For 12 crystals of space group R3m that contain antimony, Poisson's ratio and Debye temperature were calculated with PET-OMat-S using UPET. The results are tabulated below.

```
crystal,Poisson's ratio,elastic Debye temperature (K)
BaHfBiSb,0.28,178.53
In5Sb4P,0.30,190.65
GaInSbN,0.34,223.73
GaIn3SbAs3,0.27,236.21
AlIn4Sb2P3,0.29,242.55
LiMn2NiSb2,0.31,274.80
Mn2FeCuSb2,0.31,297.12
Ga5Sb2P3,0.25,305.96
Al5Sb3As2,0.26,308.80
Ga5SbAs3P,0.23,310.73
Al2SbAs,0.26,319.77
Al6GaSb2As5,0.25,334.26
```

The Poisson's ratio ranges from 0.23 for Ga5SbAs3P to 0.34 for GaInSbN. In most cases, the Debye temperature decreases as the Poisson's ratio increases. Against this tendency, LiMn2NiSb2 has a higher Poisson's ratio than BaHfBiSb (0.31 against 0.28) and still a higher Debye temperature (274.80 K against 178.53 K). Of the crystals listed, 5 contain arsenic. Their mean Poisson's ratio is 0.25, compared with 0.30 for the others.